The table below covers 10 crystals that contain arsenic. The volume per atom, density and minimum direct gap in it were calculated with PBEsol, using VASP 6.6.1.

```
crystal              volume per atom (Å³)  density (g/cm³)  minimum direct gap (eV)
Al4GaAsP4 (R3m)                     20.87            2.996                     1.74
Al5As3P2 (Cm)                       21.90            3.197                     1.70
Al6SbAs2P3 (P3m1)                   22.61            3.222                     0.37
Al12BiSb2As3P6 (P1)                 23.22            3.536                     0.61
Na2SnAs2 (Ibam)                     27.91            3.742                     0.75
Al3Ga2As5 (C2)                      22.84            4.327                     1.31
Al2GaBAs4 (P-42m)                   20.31            4.437                     0.94
GaAsP2Se6 (P2_1)                    23.74            4.760                     0.44
Ga4As3P (Pc)                        21.99            5.047                     0.73
ZnInAsTe (R3m)                      28.17            5.641                     0.23
```

The volume per atom spans from 20.31 Å³ for Al2GaBAs4 up to 28.17 Å³ for ZnInAsTe. If you sort by minimum direct gap, the volume per atom mostly goes down, so a larger minimum direct gap tends to come with a smaller volume per atom. If you compare Na2SnAs2 with Al6SbAs2P3, it goes against the trend. Na2SnAs2 has the larger minimum direct gap (0.75 eV against 0.37 eV), and still its volume per atom (27.91 Å³) is larger than that of Al6SbAs2P3 (22.61 Å³). We can write down one more exception with Al5As3P2 and Al2GaBAs4. The minimum direct gap is larger for Al5As3P2, 1.70 eV compared with 0.94 eV for Al2GaBAs4. For volume per atom, though, the value of Al5As3P2, 21.90 Å³, is larger than the value of Al2GaBAs4, 20.31 Å³. Take the 6 crystals that contain aluminium. Their mean volume per atom is 21.96 Å³. For the remaining crystals it's 25.45 Å³.